**Change in volume per atom, density of states near the Fermi level and distance to the site's neighbours of point defects in crystals that contain carbon**

The change in volume per atom, density of states near the Fermi level and distance to the site's neighbours of 9 point defects in crystals that contain carbon, calculated at the r2SCAN level with VASP 6.6.1, are listed in the table.

| crystal | crystal structure | defect | change in volume (%) | DOS within 0.4 eV of the Fermi level (states/eV per atom) | mean distance to neighbours (Å) |
|---|---|---|---|---|---|
| Hf2Al4C5 | R-3m | N-doped, cell of 33 atoms | -0.962 | 0.1 | 2.050 |
| LuB2C2 | P4/mbm | 12.5% N | -0.640 | 0.2 | 1.529 |
| Al3InC3 | P-6m2 | 16.7% N | -2.749 | 0.2 | 2.045 |
| Zr3MoC4 | R-3m | 6.25% B | 0.506 | 0.2 | 2.318 |
| HfTaC2 | P4/mmm | 12.5% N | -0.183 | 0.2 | 2.318 |
| HfTaNb2C4 | Cmmm | 6.25% O | 0.414 | 0.3 | 2.372 |
| HfTi2CN2 | P-3m1 | Mo-doped, cell of 24 atoms | 0.278 | 0.3 | 2.231 |
| WMo3C4 | P6_3/mmc | O-doped, cell of 32 atoms | -0.108 | 0.3 | 2.263 |
| TaNbC2 | P4/mmm | Zr-doped, cell of 32 atoms | 0.890 | 0.3 | 2.271 |

The upper end of the change in volume per atom range is occupied by Zr-doped TaNbC2 (0.890 %) and the lower end by Al3InC3 with 16.7% N (-2.749 %). A broad positive correlation between change in volume per atom and distance to the site's neighbours is observed, with a larger change in volume per atom mostly going together with a larger distance to the site's neighbours.

An exception is provided by Mo-doped HfTi2CN2 and HfTaC2 with 12.5% N: Mo-doped HfTi2CN2 has the larger change in volume per atom (0.278 % against -0.183 %), yet its distance to the site's neighbours is smaller (2.231 Å against 2.318 Å). A similar exception is presented by Zr-doped TaNbC2 and HfTaNb2C4 with 6.25% O. For Zr-doped TaNbC2, a larger change in volume per atom was calculated (0.890 %, compared with 0.414 % for HfTaNb2C4 with 6.25% O), but the distance to the site's neighbours obtained for Zr-doped TaNbC2 (2.271 Å) is smaller than that of HfTaNb2C4 with 6.25% O, which amounts to 2.372 Å. The 3 crystals that contain tantalum show a mean change in volume per atom of 0.374 %, compared with -0.613 % for the remaining ones.